## The volume per atom and density of crystals of space group Cm

With PET-MAD-S 1.6 in UPET 0.3.1, the volume per atom and density were calculated for 11 crystals of space group Cm, and the table collects the results. The mean atomic mass is not a result of the calculations but follows from the formula.

| crystal | mean atomic mass (u) | volume per atom (Å³) | density (g/cm³) |
|---|---|---|---|
| TiNb5C3N3 | 49.20 | 10.9 | 7.470 |
| ZnCdO2 | 52.45 | 13.8 | 6.316 |
| MgSnBi2O6 | 65.70 | 13.8 | 7.888 |
| SiGe8SnC2 | 62.65 | 19.4 | 5.352 |
| Zn3SeS2 | 56.54 | 20.6 | 4.548 |
| Ga3AlAs4 | 66.98 | 22.9 | 4.864 |
| Ge7Sn | 78.39 | 24.6 | 5.297 |
| Ge3Sn | 84.15 | 26.0 | 5.374 |
| AlIn4As5 | 86.09 | 27.3 | 5.245 |
| Ge3Sn2Te5 | 109.33 | 30.0 | 6.048 |
| AlGa2InSb4 | 96.04 | 30.6 | 5.219 |

At the extremes of volume per atom stand AlGa2InSb4 with 30.6 Å³ and TiNb5C3N3 with 10.9 Å³. As a tendency, crystals whose volume per atom is larger also have a higher mean atomic mass. A counterexample is Zn3SeS2, whose volume per atom of 20.6 Å³ is larger than the 13.8 Å³ of MgSnBi2O6, while its mean atomic mass, 56.54 u, is lower than the 65.70 u found for MgSnBi2O6. The 3 crystals that contain aluminium have a mean volume per atom of 26.9 Å³, the others one of 19.9 Å³.